## Table of density of states near the Fermi level, maximum atomic spin moment and work function for films with (111) faces that contain palladium

Below are the density of states near the Fermi level, maximum atomic spin moment and work function of 10 films with (111) faces that contain palladium. Each value was computed with PBE in VASP.

\begin{tabular}{lrrrrr}
\hline
crystal & crystal structure & film & DOS within 0.2 eV of the Fermi level (states/eV per atom) & max. spin moment of an atom (μB) & work function (eV) \\
\hline
CoPd(111) & – & 8 Å, Pd at the surface & 0.92 & 1.765 & 5.028 \\
CoPd3(111) & Cu3Au type & 4.5 Å & 1.52 & 2.178 & 5.105 \\
FePd3(111) & Cu3Au type & 11.2 Å & 0.96 & 3.301 & 4.938 \\
Co3Ni3Pd2(111) & – & 8 Å, Co at the surface & 1.30 & 1.902 & 4.999 \\
Fe3Pd(111) & Cu3Au type & 6.5 Å & 1.35 & 2.844 & 4.686 \\
Fe5Ni9Pd6(111) & – & 10 Å, Pd at the surface & 0.81 & 3.021 & 5.053 \\
Ni3Cu3Pd2(111) & – & 8 Å, Cu at the surface & 1.23 & 0.601 & 4.883 \\
Ni3Au3Pd2(111) & – & 8 Å, Au at the surface & 1.21 & 0.730 & 5.292 \\
Ni3Pd(111) & Cu3Au type & 8.4 Å & 1.81 & 0.729 & 5.002 \\
Ni2Pd(111) & – & 12 Å, Pd at the surface & 1.49 & 0.726 & 5.192 \\
\hline
\end{tabular}

The table shows no clear relation between maximum atomic spin moment and work function. Ni3Au3Pd2(111) has the largest work function in the table (5.292 eV). The smallest work function is found for Fe3Pd(111) (4.686 eV).